Volume per atom, formation energy and density of states near the Fermi level for a set of crystals of three elements

Table 1 lists the volume per atom, formation energy and density of states near the Fermi level of 17 crystals of three elements, calculated at the LAK level with VASP.

<table>
<tr><th>crystal</th><th>volume per atom (Å³)</th><th>formation energy (eV/atom)</th><th>DOS within 0.2 eV of the Fermi level (states/eV per atom)</th></tr>
<tr><td>Nb2PC (P6_3/mmc)</td><td>13.96</td><td>-0.8541</td><td>0.328</td></tr>
<tr><td>HfMo2C3 (P-3m1)</td><td>11.19</td><td>-0.2626</td><td>0.516</td></tr>
<tr><td>CoPdSi4 (P4/mmm)</td><td>14.31</td><td>-0.0925</td><td>0.216</td></tr>
<tr><td>Zr2SiGe (Pmmm)</td><td>19.38</td><td>-0.4953</td><td>0.352</td></tr>
<tr><td>Li2AuSn (F-43m)</td><td>17.74</td><td>-0.4587</td><td>0.248</td></tr>
<tr><td>Ta2VMo3 (P4/mmm)</td><td>16.62</td><td>-0.1371</td><td>0.835</td></tr>
<tr><td>Sc3ZrN4 (Pm-3m)</td><td>11.84</td><td>-2.0754</td><td>0.138</td></tr>
<tr><td>TaVSi2 (Pmmm)</td><td>14.54</td><td>-0.1835</td><td>0.517</td></tr>
<tr><td>TaNbW2 (F-43m)</td><td>17.37</td><td>-0.0190</td><td>0.768</td></tr>
<tr><td>WSiGe (F222)</td><td>14.39</td><td>0.1918</td><td>0.336</td></tr>
<tr><td>RuMoN2 (P6_3/mmc)</td><td>10.31</td><td>-0.0088</td><td>0.860</td></tr>
<tr><td>AlNiCu2 (F-43m)</td><td>12.18</td><td>-0.2277</td><td>0.404</td></tr>
<tr><td>Ta3AlC4 (Cmmm)</td><td>10.94</td><td>-0.4499</td><td>0.252</td></tr>
<tr><td>TaNbN2 (P3m1)</td><td>13.40</td><td>-0.8797</td><td>0.208</td></tr>
<tr><td>Ni3PtGe4 (P4/mmm)</td><td>14.03</td><td>0.1208</td><td>0.515</td></tr>
<tr><td>BaRuO3 (cubic perovskite)</td><td>13.65</td><td>-2.1396</td><td>0.266</td></tr>
<tr><td>TaClF3 (cubic perovskite)</td><td>13.55</td><td>-2.5137</td><td>0.392</td></tr>
</table>

No clear relation between formation energy and volume per atom is apparent in this table. The volume per atom ranges from 10.31 Å³ for RuMoN2 to 19.38 Å³ for Zr2SiGe.